Mean nearest-neighbour distance and surface energy in films with (001) faces

Calculations with LDA in Quantum ESPRESSO 7.5 give the mean nearest-neighbour distance and surface energy of the 8 films with (001) faces shown in the table.

```
crystal,crystal structure,film,mean nearest-neighbour distance (Å),surface energy (J/m²)
Sr2CuO4(001),I4/mmm,18.1 Å,2.0526,0.7
LaSi(001),Pnma,11.9 Å,2.7372,1.3
ZrS(001),P4/nmm,10.7 Å,2.5408,0.5
ZrO2(001),P2_1/c,5.2 Å,1.9730,1.6
GaInBi2(001),P-4m2,4.7 Å,2.9553,0.4
FeB(001),Pnma,5.9 Å,1.8721,3.6
RuP4(001),P-1,4.6 Å,2.2129,1.8
VSi2(001),Fddd,6.2 Å,2.4524,2.4
```

The mean nearest-neighbour distance broadly runs against the surface energy: crystals whose surface energy is higher mostly have a smaller mean nearest-neighbour distance. Although the surface energy of VSi2(001) is higher than that of Sr2CuO4(001) (2.4 J/m² against 0.7 J/m²), its mean nearest-neighbour distance is larger (2.4524 Å against 2.0526 Å). The mean nearest-neighbour distance ranges from 1.8721 Å for FeB(001) to 2.9553 Å for GaInBi2(001).